Exercise: band gap and effective hole mass of crystals of three elements

Below are 8 crystals of three elements. Their band gap and effective hole mass were computed at the PBEsol level with VASP.

| crystal | band gap (eV) | hole mass (mₑ) |
|---|---|---|
| Ca5Mg3C16 (Fmmm) | 1.685 | 1.8 |
| Zr3SnO8 (Amm2) | 3.001 | 1.6 |
| ZrSn3C4 (P-43m) | 1.669 | 0.7 |
| Mg5Cd3S8 (P-42m) | 2.293 | 0.5 |
| Al3InO4 (Amm2) | 2.147 | 1.0 |
| B12SbP (R3m) | 2.536 | 0.7 |
| Si2CN4 (P2_1/m) | 1.996 | 1.0 |
| SnPI (Cm) | 0.413 | 0.6 |

For Zr3SnO8 the band gap is 3.001 eV, the largest value in the table. For SnPI it is 0.413 eV, the smallest value. Does the band gap follow the effective hole mass? For these crystals, no clear pattern emerges.